# Table of substitution energy and maximum gap near the Fermi level for point defects in crystals that contain silicon

The 10 point defects in crystals that contain silicon in the table below were calculated with PBEsol in the unnamed code, and for each we give the substitution energy and maximum gap near the Fermi level.

```
crystal     crystal structure                      defect  substitution energy (eV)  max. gap near the Fermi level (eV)
SiO2                 P4_2/mnm  Be-doped, cell of 48 atoms                      5.16                               5.459
ZrSiO4               I4_1/amd  Ge-doped, cell of 36 atoms                      3.79                               4.669
ThSiO4               I4_1/amd  La-doped, cell of 48 atoms                      3.63                               4.980
TiSi2Ge3N8                 Pm   C-doped, cell of 42 atoms                      3.59                               1.005
CdAg2SiS4              Pmn2_1  Sb-doped, cell of 32 atoms                      2.50                               0.663
Si3N4                   I-43d  Ce-doped, cell of 56 atoms                      1.90                               1.544
ZnSiP2                  I-42d  Hg-doped, cell of 40 atoms                      0.94                               1.184
Zn4SiSnO8                 I-4  In-doped, cell of 28 atoms                      0.80                               1.326
Si3Ge                    P2/m  Al-doped, cell of 32 atoms                      0.77                               0.234
ZrSiC2                 P6_3mc  Ta-doped, cell of 32 atoms                      0.44                               0.420
```

The substitution energy ranges from 0.44 eV for Ta-doped ZrSiC2 to 5.16 eV for Be-doped SiO2. Crystals with a higher substitution energy mostly show a larger maximum gap near the Fermi level too, although not every pair need follow this. The trend does not hold for Sb-doped CdAg2SiS4 and In-doped Zn4SiSnO8. Although the substitution energy of Sb-doped CdAg2SiS4 is higher (2.50 eV versus 0.80 eV), its maximum gap near the Fermi level (0.663 eV) is smaller than that of In-doped Zn4SiSnO8 (1.326 eV). Another case runs against the tendency as well. Although the substitution energy of C-doped TiSi2Ge3N8 (3.59 eV) is higher than that of Ce-doped Si3N4 (1.90 eV), the maximum gap near the Fermi level of C-doped TiSi2Ge3N8 is smaller than that of Ce-doped Si3N4, with 1.005 eV against 1.544 eV. Although their substitution energy is nearly identical, 3.63 eV for La-doped ThSiO4 and 3.59 eV for C-doped TiSi2Ge3N8, the two differ clearly in maximum gap near the Fermi level, with 4.980 eV and 1.005 eV. The mean substitution energy is 3.35 eV among the 4 entries that contain oxygen and 1.69 eV among those that do not.